## Maximum gap near the Fermi level and substitution energy of point defects in crystals that contain germanium

Using PBE as implemented in CP2K 2026.2, we computed the maximum gap near the Fermi level and substitution energy of 18 point defects in crystals that contain germanium, and the table shows them side by side.

| crystal | crystal structure | defect | max. gap near the Fermi level (eV) | substitution energy (eV) |
|---|---|---|---|---|
| SiGe | wurtzite | Sb-doped, cell of 36 atoms | 0.271 | 1.10 |
| Si13Ge3 | Cm | P-doped, cell of 32 atoms | 0.279 | 0.29 |
| Mg2Ge | antifluorite | Sn-doped, cell of 48 atoms | 0.357 | 0.44 |
| Si7Ge5 | Cm | Al-doped, cell of 24 atoms | 0.409 | 0.69 |
| Si3Ge2 | R-3m | Sb-doped, cell of 30 atoms | 0.446 | 1.10 |
| Si5Ge | P3m1 | Sb-doped, cell of 36 atoms | 0.537 | 1.25 |
| GeBi2Te4 | – | P-doped, sheet, cell of 28 atoms | 0.602 | 1.10 |
| Si7Ge3 | C2 | P-doped, cell of 30 atoms | 0.715 | 0.35 |
| Si9Ge | Cm | P-doped, cell of 30 atoms | 0.763 | 0.30 |
| GeC | zinc blende | As-doped, cell of 32 atoms | 1.082 | 2.31 |
| TiGeO4 | Cmmm | Nb-doped, cell of 24 atoms | 1.112 | 1.39 |
| GeSe | – | S-doped, sheet, cell of 36 atoms | 1.170 | −0.03 |
| Si2GeN4 | I-42d | V-doped, cell of 28 atoms | 1.213 | −1.01 |
| Hf3Ge3N8 | R3 | S-doped, cell of 28 atoms | 1.308 | 0.16 |
| ZrPtGe | half-Heusler | Ta-doped, cell of 24 atoms | 1.318 | 2.31 |
| Si3Ge3N8 | R-3m | Ga-doped, cell of 28 atoms | 1.460 | 0.69 |
| HfGeO4 | Cmmm | Al-doped, cell of 24 atoms | 1.946 | −2.07 |
| Zr2SiGeO8 | I-4 | Ta-doped, cell of 24 atoms | 3.151 | 3.21 |

No clear link between substitution energy and maximum gap near the Fermi level emerges from these rows. At the top stands Ta-doped Zr2SiGeO8, whose maximum gap near the Fermi level of 3.151 eV is the largest in the table. At the other end lies Sb-doped SiGe, at 0.271 eV.